## Effective hole mass, effective electron mass and volume per atom for crystals of three elements, as calculated

Here we collect 8 crystals of three elements together with their effective hole mass, effective electron mass and volume per atom. Every value was calculated with LDA, using SIESTA.

| crystal | structure | hole mass (mₑ) | electron mass (mₑ) | volume per atom (Å³) |
|---|---|---|---|---|
| Mg5ZnO6 | C2/m | 1.66 | 0.33 | 9.19 |
| AlGa2N3 | Imm2 | 0.52 | 0.24 | 10.84 |
| TaSbC2 | R3m | 0.52 | 0.50 | 17.99 |
| Ba3MgO4 | Pm-3m | 0.77 | 0.24 | 18.46 |
| LiAlS2 | I-42d | 0.67 | 0.41 | 19.07 |
| CdZnS2 | P-4m2 | 0.32 | 0.14 | 21.41 |
| LiInS2 | P3m1 | 0.74 | 0.16 | 21.76 |
| Al2GaAs3 | P3m1 | 0.20 | 0.12 | 22.62 |

As a rule of thumb, a larger effective electron mass goes with a smaller volume per atom in this table, with some exceptions. LiAlS2 and AlGa2N3 go against this. Although LiAlS2 has the larger effective electron mass of the two (0.41 mₑ and 0.24 mₑ), its volume per atom of 19.07 Å³ is larger than the 10.84 Å³ of AlGa2N3. The same kind of exception appears with TaSbC2 and Mg5ZnO6. Here TaSbC2 is the one with the larger effective electron mass, 0.50 mₑ as opposed to 0.33 mₑ, yet the volume per atom of TaSbC2, 17.99 Å³, is larger than the 9.19 Å³ found for Mg5ZnO6. Splitting the table in two, we find a mean volume per atom of 20.75 Å³ for the 3 crystals that contain sulfur and of 15.82 Å³ for the rest.